### Crystals of space group Fm-3m: density, formation energy and mean nearest-neighbour distance

This table covers 16 crystals of space group Fm-3m. Listed are density, formation energy and mean nearest-neighbour distance, calculated at the PET-MAD-S 1.6 level with UPET 0.3.1. Mean atomic mass comes directly from the chemical formula, not from the calculations.

```
crystal     density (g/cm³)  mean atomic mass (u)  formation energy (eV/atom)  mean nearest-neighbour distance (Å)
Li6MgCl8              2.140                 23.30                      -2.100                               2.5322
Cs2CdPbH6             5.644                 59.15                      -0.014                               2.3204
Rb2ScInF6             3.812                 44.47                      -3.286                               2.3205
K2AgWF6               4.668                 48.39                      -2.169                               2.2860
Cs2AgSbCl6            3.825                 70.81                      -1.530                               2.8884
Cs2AgBiCl6            4.172                 79.54                      -1.597                               2.9273
InMo3                 9.997                100.67                       0.339                               2.7902
Na3Bi                 4.214                 69.49                      -0.492                               3.2886
Cs2AgAsCl6            3.864                 66.13                      -1.441                               2.7686
Li6CdCl8              2.612                 29.18                      -1.937                               2.5917
RbK2SbCl6             2.254                 49.81                      -1.665                               2.9599
Na2TlWF6              4.641                 54.82                      -2.071                               2.3120
Y6GaInC2              5.302                 74.20                      -0.684                               2.6420
Cs2CuBiCl6            4.317                 75.10                      -1.559                               2.7847
Cs2ScInF6             4.420                 53.96                      -3.326                               2.3422
Cs2AlCuCl6            3.811                 56.90                      -1.747                               2.6266
```

Mean atomic mass and formation energy tend to rise together: where mean atomic mass is higher, formation energy is usually higher. Compare Cs2AgBiCl6 and Cs2CdPbH6: Cs2AgBiCl6 has the higher mean atomic mass (79.54 u, 59.15 u), yet its formation energy of -1.597 eV/atom is lower than that of Cs2CdPbH6, -0.014 eV/atom. Cs2ScInF6 and Li6CdCl8 also break the tendency. Cs2ScInF6 has the higher mean atomic mass of the two, 53.96 u against 29.18 u, but its formation energy of -3.326 eV/atom is lower than the -1.937 eV/atom of Li6CdCl8. Whether each of these crystals can actually be made is not settled by calculations of this kind. Some of them exist only on paper.